A table of 7 films that contain zinc is given below, with the band gap and ionisation energy of each. These quantities were computed with HSEsol, and the unnamed code was used for the calculations. A different method, PBE, had been used to relax the crystal structures before these calculations were made.

<table>
<tr><th>crystal</th><th>crystal structure</th><th>film</th><th>band gap (eV)</th><th>ionisation energy (eV)</th></tr>
<tr><td>Zn2Cd3S5(010)</td><td>Cm</td><td>6.0 Å</td><td>2.9</td><td>6.59</td></tr>
<tr><td>ZnHg2SeS2(11-20)</td><td>P3m1</td><td>8.3 Å</td><td>1.7</td><td>6.24</td></tr>
<tr><td>ZnAlInO4(11-20)</td><td>R3m</td><td>6.6 Å</td><td>3.2</td><td>7.28</td></tr>
<tr><td>MgZn2CdO4(010)</td><td>Amm2</td><td>8.0 Å</td><td>0.6</td><td>5.66</td></tr>
<tr><td>ZnS(10-10)</td><td>P6_3mc</td><td>13.3 Å</td><td>2.9</td><td>6.53</td></tr>
<tr><td>HgZnTe2(11-20)</td><td>R3m</td><td>11.3 Å</td><td>1.5</td><td>5.56</td></tr>
<tr><td>MgZn2O3(11-20)</td><td>P3m1</td><td>6.5 Å</td><td>3.4</td><td>6.83</td></tr>
</table>

- It can be seen that ionisation energy and band gap mostly rise together: the crystals with a higher ionisation energy usually have a larger band gap.
- An exception to this tendency is formed by ZnAlInO4(11-20) and MgZn2O3(11-20). The ionisation energy of ZnAlInO4(11-20) is higher (7.28 eV against 6.83 eV), yet its band gap (3.2 eV) is smaller than that of MgZn2O3(11-20) (3.4 eV).
- The largest band gap in the table is found for MgZn2O3(11-20) (3.4 eV), and the smallest band gap for MgZn2CdO4(010) (0.6 eV).